Point defects in crystals that contain sulfur compared by maximum gap near the Fermi level, distance to the site's neighbours and change in volume per atom

Below are 12 point defects in crystals that contain sulfur. For each, the table gives maximum gap near the Fermi level, distance to the site's neighbours and change in volume per atom, calculated with WC in SIESTA 5.4.2.

| crystal | crystal structure | defect | max. gap near the Fermi level (eV) | mean distance to neighbours (Å) | change in volume (%) |
|---|---|---|---|---|---|
| Hf4S7O | P1 | 7.14% Cl | 1.014 | 2.6372 | −0.07 |
| ZnHgS2 | P6_3mc | In-doped, cell of 32 atoms | 0.318 | 2.5244 | 1.03 |
| Zn5TeSe2S2 | I-4m2 | 10% Al | 1.202 | 2.3391 | 1.11 |
| Mg3ZnS4 | Pm-3m | Ag-doped, cell of 32 atoms | 0.235 | 2.6867 | 0.77 |
| PtS | P4_2/mmc | Bi-doped, cell of 32 atoms | 0.227 | 2.6907 | 3.31 |
| NaH3SO5 | Cc | 5% N | 3.367 | 1.0610 | 0.67 |
| CaHgSO | P6_3mc | In-doped, +1.6% biaxial strain in the (0001) plane, cell of 32 atoms | 0.359 | 2.2535 | 0.31 |
| ZnCu2GeSe2S2 | Pmn2_1 | 25% I | 0.246 | 2.7432 | 7.46 |
| ZnCu2GeS4 | I-42m | 12.5% Cl | 0.217 | 2.5203 | 3.51 |
| Zn4CdS5 | I-4m2 | 12.5% Li | 2.079 | 2.3617 | 0.03 |
| ZnHgSeS | Cm | 12.5% Au, −3% biaxial strain in the (10-10) plane | 0.253 | 2.5598 | 0.67 |
| VAg3Se3S | R3m | P-doped, cell of 32 atoms | 0.431 | 2.3684 | −0.13 |

There is a tendency here. Crystals with a larger distance to the site's neighbours mostly show a smaller maximum gap near the Fermi level. One exception is Hf4S7O with 7.14% Cl compared with ZnCu2GeS4 with 12.5% Cl. The distance to the site's neighbours of Hf4S7O with 7.14% Cl is larger (2.6372 Å against 2.5203 Å). Its maximum gap near the Fermi level, 1.014 eV, is still larger than the 0.217 eV of ZnCu2GeS4 with 12.5% Cl.

Another case goes against the trend. Compare Zn4CdS5 with 12.5% Li with In-doped CaHgSO. For distance to the site's neighbours, Zn4CdS5 with 12.5% Li leads with 2.3617 Å, while In-doped CaHgSO has 2.2535 Å. For maximum gap near the Fermi level, the order does not follow: Zn4CdS5 with 12.5% Li has 2.079 eV, In-doped CaHgSO has 0.359 eV, so the value for Zn4CdS5 with 12.5% Li is larger. A mean maximum gap near the Fermi level of 1.580 eV holds for the 3 crystals that contain oxygen. The remaining crystals average 0.579 eV.